Listed here are band gaps for 6 crystals of the CsCl type. The values were obtained from calculations with LDA in PySCF 2.15.1. Structural relaxation had been carried out separately, with PBEsol, prior to these calculations. The mean atomic mass is derived from the chemical formula rather than from the calculations.

\begin{tabular}{lrr}
\hline
crystal & band gap (eV) & mean atomic mass (u) \\
\hline
GdCd & 0.0 & 134.8 \\
CsI & 3.7 & 129.9 \\
CsBr & 4.3 & 106.4 \\
CsCl & 5.0 & 84.2 \\
TiRh & 0.0 & 75.4 \\
AlRh & 0.0 & 64.9 \\
\hline
\end{tabular}

Across the table, the mean atomic mass shows no clear dependence on the band gap. The 3 crystals that contain caesium have a mean band gap of 4.3 eV, against 0.0 eV for the remaining crystals.

Band gaps are usually underestimated by LDA relative to measurement.